# Work function and density of states near the Fermi level of films that contain platinum from calculation

For 7 films that contain platinum I calculated the work function and density of states near the Fermi level with optB88-vdW, running the calculations in CP2K. The results are in the table that follows. The crystal structures used here had already been relaxed with PBEsol.

\begin{tabular}{lrrrr}
\hline
crystal & crystal structure & film & work function (eV) & DOS within 0.2 eV of the Fermi level (states/eV per atom) \\
\hline
Pd2Pt(0001) & P-3m1 & 6.7 Å & 5.547 & 2.011 \\
ZnPt3(111) & Cu3Au type & 8.9 Å & 5.397 & 0.911 \\
Pt2Mo(001) & Immm & 16.5 Å & 5.684 & 0.756 \\
Pt2SiGe(010) & P2\_1/m & 3.6 Å & 5.034 & 0.586 \\
PtAs2(001) & C2/m & 16.6 Å & 4.658 & 0.410 \\
Ni3PtSi4(001) & – & 9 Å, Pt at the surface & 5.068 & 0.326 \\
PtSi(001) & Pnma & 11.8 Å & 4.867 & 0.278 \\
\hline
\end{tabular}

A larger work function usually goes with a higher density of states near the Fermi level here. The tendency does not hold for Pt2Mo(001) and Pd2Pt(0001). The work function of Pt2Mo(001) is 5.684 eV and that of Pd2Pt(0001) is 5.547 eV, but the density of states near the Fermi level of Pt2Mo(001), 0.756 states/eV per atom, is lower than the 2.011 states/eV per atom of Pd2Pt(0001). Of all the crystals here, Pt2Mo(001) has the largest work function (5.684 eV), while PtAs2(001) has the smallest (4.658 eV). Averaged over the 3 crystals that contain silicon, the work function is 4.990 eV, compared with 5.322 eV for the remaining crystals.